For this table we took 16 crystals of the CdI2 type and ran MACE-MPA-0 calculations in MACE to get their formation energy, lattice parameter c and mean nearest-neighbour distance. We did not compute the mean atomic mass. We just read it off the chemical formula.

```
crystal  formation energy (eV/atom)   c (Å)  mean atomic mass (u)  mean nearest-neighbour distance (Å)
CoRu2                         0.172  6.4045                 87.02                                 2.62
Al2Si                         0.155  6.6479                 27.35                                 2.73
NbRe2                         0.143  7.2444                155.11                                 2.73
Co2Pd                         0.081  6.2787                 74.76                                 2.50
Co2Ir                         0.081  6.2032                103.36                                 2.51
CoGe2                         0.058  5.6076                 68.06                                 2.43
Co2Pt                         0.010  6.3296                104.32                                 2.51
RhIr2                        −0.010  6.6667                162.45                                 2.72
Fe2Pt                        −0.014  6.4680                102.26                                 2.60
FeNi2                        −0.024  6.2103                 57.74                                 2.51
Cu2Pt                        −0.102  6.3847                107.39                                 2.59
NiSi2                        −0.104  5.3138                 38.29                                 2.37
Al2Ni                        −0.309  5.9817                 37.55                                 2.46
PdTe2                        −0.368  5.2576                120.54                                 2.74
Ta2B                         −0.380  4.9877                124.24                                 2.26
Nb2C                         −0.525  4.9030                 65.94                                 2.20
```

On the whole, mean nearest-neighbour distance and lattice parameter c moved together here. Where the mean nearest-neighbour distance was larger, the lattice parameter c was mostly larger. An exception we marked was PdTe2. Its mean nearest-neighbour distance of 2.74 Å was larger than the 2.51 Å of Co2Pt, but its lattice parameter c of 5.2576 Å came out smaller than the 6.3296 Å of Co2Pt. With almost equal mean nearest-neighbour distances (2.73 Å for NbRe2, 2.74 Å for PdTe2), the two still differed clearly in lattice parameter c, 7.2444 Å against 5.2576 Å.